For 9 films with (111) faces, I calculated the electron affinity, minimum direct gap, surface energy and mean nearest-neighbour distance with PBE in VASP, and the results are in the table below.

\begin{tabular}{lrrrrrr}
\hline
crystal & crystal structure & film & electron affinity (eV) & minimum direct gap (eV) & surface energy (J/m²) & mean nearest-neighbour distance (Å) \\
\hline
CaF2(111) & fluorite & 15.9 Å & 1.40 & 6.87 & 0.369 & 2.3819 \\
PbF2(111) & fluorite & 10.4 Å & 2.47 & 4.31 & 0.204 & 2.5253 \\
Li2S(111) & antifluorite & 13.2 Å & 1.06 & 3.60 & 0.333 & 2.4473 \\
CdF2(111) & fluorite & 12.7 Å & 5.26 & 3.32 & 0.317 & 2.3793 \\
Li2O(111) & antifluorite & 13.4 Å & 0.98 & 2.96 & 0.530 & 1.9998 \\
K2S(111) & antifluorite & 8.6 Å & 1.19 & 2.10 & 0.173 & 3.2284 \\
CeO2(111) & fluorite & 9.5 Å & 4.49 & 1.87 & 0.667 & 2.3409 \\
Cs2PbCl6(111) & Fm-3m & 18.8 Å & 5.46 & 1.49 & 0.051 & 2.8398 \\
Cu2O(111) & Pn-3m & 7.5 Å & 4.31 & 0.55 & 0.757 & 1.8594 \\
\hline
\end{tabular}

Looking at mean nearest-neighbour distance, K2S(111) comes out highest at 3.2284 Å and Cu2O(111) lowest at 1.8594 Å. On the whole, the mean nearest-neighbour distance falls as the surface energy rises in this table. CaF2(111) doesn't follow this. Its surface energy is higher than that of CdF2(111) (0.369 J/m² against 0.317 J/m²), yet its mean nearest-neighbour distance, 2.3819 Å, is larger than the 2.3793 Å of CdF2(111).